## Table of elastic constant C12 and Poisson's ratio for crystals of four elements

This table collects calculated elastic constant C12 and Poisson's ratio for 15 crystals of four elements. All values come from SevenNet-l3i5 calculations carried out in SevenNet.

| crystal | structure | C12 (GPa) | Poisson's ratio |
|---|---|---|---|
| Co2NiRuSi8 | P4/mmm | 151.1 | 0.43 |
| TiAlCuPt | P4mm | 128.2 | 0.42 |
| RbNb4O5F | P4/mmm | 75.4 | 0.28 |
| ZrNbSi2O8 | I-4m2 | 85.3 | 0.32 |
| Na3CaYSe4 | P-43m | 24.3 | 0.34 |
| Sr2HfSnO6 | P4/m | 94.3 | 0.25 |
| HfZn2SnO6 | R3 | 133.2 | 0.31 |
| AlGa4As4N | I-4m2 | 39.7 | 0.32 |
| Al3AgAs2Se2 | P-4m2 | 30.2 | 0.38 |
| CuAgIrRu | P4mm | 122.0 | 0.35 |
| Y2AlGaO6 | P-6m2 | 114.5 | 0.31 |
| ZrHf2C2N | P-3m1 | 147.5 | 0.25 |
| La2LuScO6 | R3 | 89.0 | 0.29 |
| Al2Ga4P3N3 | P3m1 | 68.4 | 0.32 |
| Ba2HfPbO6 | I4/m | 78.0 | 0.40 |

No consistent connection between the Poisson's ratio and the elastic constant C12 can be seen among these crystals. Such calculations leave open whether each of these crystals can be made, and some of them exist only on paper.